Below are density of states near the Fermi level and maximum atomic spin moment of 6 crystals that contain vanadium. All values were calculated with BLYP in SIESTA.

```
crystal         DOS within 0.2 eV of the Fermi level (states/eV per atom)  max. spin moment of an atom (μB)
V3CrO6 (R3)                                                         1.063                               2.5
K2VCS (P-6m2)                                                       0.724                               1.7
NbVO4 (Cmmm)                                                        0.609                               1.6
VO2 (P4_2/mnm)                                                      0.546                               1.1
TiVO4 (Cmmm)                                                        0.524                               1.0
HfVO4 (Cmmm)                                                        0.445                               1.0
```

Crystals with a larger maximum atomic spin moment mostly have a higher density of states near the Fermi level as well.